The table lists the formation energy and minimum direct gap of 11 crystals that contain aluminium, calculated with PBE in Quantum ESPRESSO.

```
crystal      structure  formation energy (eV/atom)  minimum direct gap (eV)
YScAl2O6           R32                     −3.2016                     4.06
ScAl6InN8         R-3m                     −1.0139                     2.18
MgHfAl2O6         Imm2                     −2.9658                     3.98
Al6InAs6P         Imm2                     −0.4597                     1.28
ScAlO3              Cc                     −3.1719                     4.20
AlGa3As3P           Cm                     −0.4007                     0.70
AlAgS2           I-42d                     −0.7683                     1.86
Al2Ga3As5          R3m                     −0.4027                     0.60
AlGaB2N4          P3m1                     −0.6715                     3.70
Al2PbO4           Ama2                     −2.4695                     3.97
Al2Ga5InAs8         Cm                     −0.3479                     0.19
```

ScAlO3 has the largest minimum direct gap in the table (4.20 eV), and Al2Ga5InAs8 has the smallest minimum direct gap (0.19 eV). In most cases the formation energy is lower where the minimum direct gap is larger. ScAlO3 deviates from this trend: its minimum direct gap (4.20 eV) exceeds that of YScAl2O6 (4.06 eV), yet its formation energy (−3.1719 eV/atom) is higher than that of YScAl2O6 (−3.2016 eV/atom). Crystals that contain arsenic (4 in total) show a mean minimum direct gap of 0.69 eV, compared with 3.42 eV for the others.